Ionisation energy, electron affinity and minimum direct gap of films with (11-20) faces

For 9 films with (11-20) faces, we calculated the ionisation energy, electron affinity and minimum direct gap. The calculations used PBE and were carried out in SIESTA 5.4.2. The crystal structures were relaxed beforehand with PBEsol.

```
crystal,crystal structure,film,ionisation energy (eV),electron affinity (eV),minimum direct gap (eV)
AlInO3(11-20),R3c,10.3 Å,6.58,4.694,1.883
GeSn2C(11-20),R3m,7.8 Å,4.11,3.954,0.322
Al2Ga2InSb5(11-20),R3m,4.4 Å,4.77,3.486,1.473
AlIn2Sb2As(11-20),P3m1,4.4 Å,4.93,3.456,1.528
Zn2HgTe2Se(11-20),P3m1,4.3 Å,5.32,2.985,2.333
YAl2InN4(11-20),R3m,7.8 Å,3.78,2.938,0.850
YZnPO(11-20),R-3m,5.8 Å,4.04,2.777,1.327
Sc2O3(11-20),R-3,5.4 Å,5.60,1.976,3.653
Ca2NCl(11-20),R-3m,9.0 Å,2.22,0.932,1.351
```

The minimum direct gap spans a range from 0.322 eV for GeSn2C(11-20) to 3.653 eV for Sc2O3(11-20). Look down the table, and a pattern appears. A higher ionisation energy generally goes with a larger minimum direct gap. GeSn2C(11-20) and Ca2NCl(11-20) break the pattern. The ionisation energy of GeSn2C(11-20), 4.11 eV, is higher than the 2.22 eV of Ca2NCl(11-20). Even so, its minimum direct gap is smaller: 0.322 eV against 1.351 eV. Split the table in two. The 3 crystals that contain oxygen average 2.288 eV in minimum direct gap, and the remaining ones average 1.310 eV.